**Table of change in volume per atom, density of states near the Fermi level and distance to the site's neighbours for point defects in crystals that contain tin**

The table lists the change in volume per atom, density of states near the Fermi level and distance to the site's neighbours of 9 point defects in crystals that contain tin, all calculated with PBEsol in VASP.

| crystal | crystal structure | defect | change in volume (%) | DOS within 0.4 eV of the Fermi level (states/eV per atom) | mean distance to neighbours (Å) |
|---|---|---|---|---|---|
| MnNi2Sn | Heusler | 12.5% In | 0.00 | 0.66 | 2.60 |
| Cu5AuSn6 | P-3m1 | 16.7% Sb | 0.48 | 0.35 | 2.76 |
| Cu3Sn | P6_3/mmc | Cd-doped, cell of 24 atoms | -0.51 | 0.29 | 2.72 |
| Ag3Sn | Pmmn | Zn-doped, cell of 32 atoms | -0.14 | 0.27 | 2.94 |
| Si5Ge2SnC2 | R3m | 25% B | 1.46 | 0.25 | 2.08 |
| Si2GeSn | P3m1 | 25% Bi | 1.74 | 0.22 | 2.69 |
| SiSn | R3m | Bi-doped, cell of 32 atoms | 0.74 | 0.19 | 2.87 |
| SiGeSn2 | Pmm2 | 12.5% Sb | 1.81 | 0.15 | 2.76 |
| Si7Sn3 | I-4m2 | 16.7% Al | -1.84 | 0.14 | 2.63 |

Of the crystals in the table, SiGeSn2 with 12.5% Sb has the largest change in volume per atom, at 1.81 %, and Si7Sn3 with 16.7% Al the smallest, at -1.84 %. Whether the density of states near the Fermi level is high or low tells little about the change in volume per atom of these crystals.